The table lists the elastic constant C33 and transverse speed of sound of 11 crystals that contain oxygen, calculated with MACE-MPA-0 in MACE.

```
crystal              C33 (GPa)  transverse speed of sound (km/s)
Ba2La2CuO6 (I4/mmm)      142.2                               2.6
Nb2GeO6 (R3)              83.8                               2.7
SrO2 (I4/mmm)            142.3                               3.0
BaHf2PbO6 (P4/mmm)       309.0                               3.2
BaSn2PbO6 (P4/mmm)       248.3                               3.2
LaNbGe2O8 (I-4m2)        393.4                               3.2
GaInO3 (R-3)             269.1                               3.3
YTaSi2O8 (I-4m2)         438.3                               4.0
SrHfAl2O6 (P4/mmm)       349.9                               4.0
VCrO3 (R32)              282.9                               4.0
YMgNO (P4/mmm)           394.1                               4.9
```

The transverse speed of sound ranges from 2.6 km/s for Ba2La2CuO6 to 4.9 km/s for YMgNO. The transverse speed of sound and the elastic constant C33 tend to rise together: a higher transverse speed of sound usually comes with a higher elastic constant C33. VCrO3 runs against this tendency: its transverse speed of sound is higher than that of LaNbGe2O8 (4.0 km/s against 3.2 km/s), yet its elastic constant C33 is lower (282.9 GPa against 393.4 GPa). Crystals that contain barium, 3 in this table, reach a mean transverse speed of sound of 3.0 km/s, while the others average 3.6 km/s.